Calculations with PBEsol in VASP give the density, formation energy and mean nearest-neighbour distance of the 9 crystals that contain sulfur listed below.

```
crystal             structure  density (g/cm³)  formation energy (eV/atom)  mean nearest-neighbour distance (Å)
Cu3BiS3                   R-3             6.55                      −0.224                                2.386
Cd4Te3S                 P-43m             5.67                      −0.413                                2.659
Ag2AuAsS4               P-42m             5.86                       0.008                                2.344
HgSiCS                   P3m1             7.23                       0.205                                2.070
Ge2Sb2Te3S2                Cm             5.55                      −0.085                                2.642
BaCd2S3                  Cmmm             4.66                      −0.884                                2.634
Zn3Cd3TeS5               P3m1             4.89                      −0.596                                2.419
YFeS3        cubic perovskite             4.51                      −0.851                                2.414
Ba3ZrTi2S9               P4mm             4.34                      −1.747                                2.567
```

In general, the formation energy is higher where the density is higher, though not in every case. Compare Cu3BiS3 with Ag2AuAsS4: a higher density for Cu3BiS3 (6.55 g/cm³ against 5.86 g/cm³) comes with a lower formation energy (−0.224 eV/atom against 0.008 eV/atom). Of all entries, HgSiCS shows the highest formation energy and Ba3ZrTi2S9 the lowest formation energy.